Calculated values (PET-OMat-S, UPET) of the transverse speed of sound, elastic constant C44 and Poisson's ratio are tabulated for 21 crystals that contain bismuth.

| crystal | transverse speed of sound (km/s) | C44 (GPa) | Poisson's ratio |
|---|---|---|---|
| LiBi (P4/mmm) | 1.040 | 4.89 | 0.39 |
| NaLaBiI (P4/mmm) | 1.679 | 9.36 | 0.28 |
| BaPtBi (P2_13) | 1.062 | 10.34 | 0.40 |
| TbBi (rock salt) | 1.656 | 15.03 | 0.29 |
| AlIn3BiAs3 (R3m) | 1.828 | 15.75 | 0.32 |
| YBi (rock salt) | 1.838 | 16.15 | 0.28 |
| BaPd2Bi2 (P4/mmm) | 1.309 | 17.42 | 0.35 |
| ThBi2 (P4/nmm) | 1.481 | 17.87 | 0.33 |
| TlBiTe2 (R-3m) | 1.348 | 18.55 | 0.28 |
| LaInRh2Bi (I4mm) | 1.360 | 20.04 | 0.40 |
| In2Pd2Bi (P3m1) | 1.409 | 22.06 | 0.38 |
| GaBi (zinc blende) | 1.649 | 24.15 | 0.28 |
| Ba2VBiO6 (I4/m) | 2.511 | 25.26 | 0.34 |
| Al3BiSbAs (P3m1) | 2.466 | 25.72 | 0.26 |
| ScGaBi2O6 (R3) | 2.356 | 39.28 | 0.31 |
| MnCrBiP (P3m1) | 2.031 | 41.83 | 0.27 |
| Sc2TiBiO6 (R3) | 2.805 | 48.99 | 0.34 |
| ScRuBi2O6 (R3) | 2.333 | 57.01 | 0.33 |
| Cr2BiSb (P-6m2) | 2.106 | 65.56 | 0.27 |
| CoBi (NiAs type) | 1.957 | 65.76 | 0.28 |
| VSi2BiO8 (I-4m2) | 3.741 | 81.80 | 0.29 |

Of all entries, the elastic constant C44 is highest for VSi2BiO8, at 81.80 GPa, and lowest for LiBi, at 4.89 GPa. The elastic constant C44 and the transverse speed of sound tend to increase together.

An exception is TlBiTe2: its elastic constant C44 is higher than that of NaLaBiI (18.55 GPa against 9.36 GPa), yet its transverse speed of sound is lower (1.348 km/s against 1.679 km/s). A further exception is found for CoBi and Ba2VBiO6: CoBi has the higher elastic constant C44 (65.76 GPa against 25.26 GPa), yet its transverse speed of sound is lower than that of Ba2VBiO6 (1.957 km/s against 2.511 km/s). Split by whether they contain oxygen, the crystals give mean elastic constants C44 of 50.47 GPa (5 crystals) and 24.41 GPa (the rest).